## Table: density, shear modulus and maximum zone-centre phonon frequency without LO shift of crystals that contain tin

Here you find 8 crystals that contain tin, each with its density, shear modulus and maximum zone-centre phonon frequency without LO shift. These numbers come from PET-OMat-S calculations run in UPET.

```
crystal               density (g/cm³)  shear modulus (GPa)  max. phonon at Γ, no LO shift (cm⁻¹)
NiAg2Sn (Pm)                      9.4                 19.9                                   191
CuAg11Sn4 (Amm2)                  9.4                 15.5                                   142
NiCu2Ag3Sn2 (Pmm2)                9.3                 24.8                                   183
InCu6Sn (Fm-3m)                   8.9                 31.4                                   212
Al4Cu4PdSn (Cm)                   6.4                 48.6                                   370
GeSn2C (I2_12_12_1)               6.1                 38.9                                   505
SiGeSn2 (I2_12_12_1)              4.9                 30.7                                   339
Ca3Y3Sn2 (Pmmm)                   4.3                 24.8                                   217
```

The shear modulus is highest for Al4Cu4PdSn (48.6 GPa) and lowest for CuAg11Sn4 (15.5 GPa). In most cases, the crystal with the higher shear modulus also has the higher maximum zone-centre phonon frequency without LO shift. This does not hold for NiCu2Ag3Sn2 and NiAg2Sn. The shear modulus of NiCu2Ag3Sn2 is higher (24.8 GPa against 19.9 GPa), but its maximum zone-centre phonon frequency without LO shift of 183 cm⁻¹ is lower than the 191 cm⁻¹ of NiAg2Sn. Splitting the table helps here: the 3 crystals that contain silver have an average shear modulus of 20.1 GPa, the other crystals one of 34.9 GPa.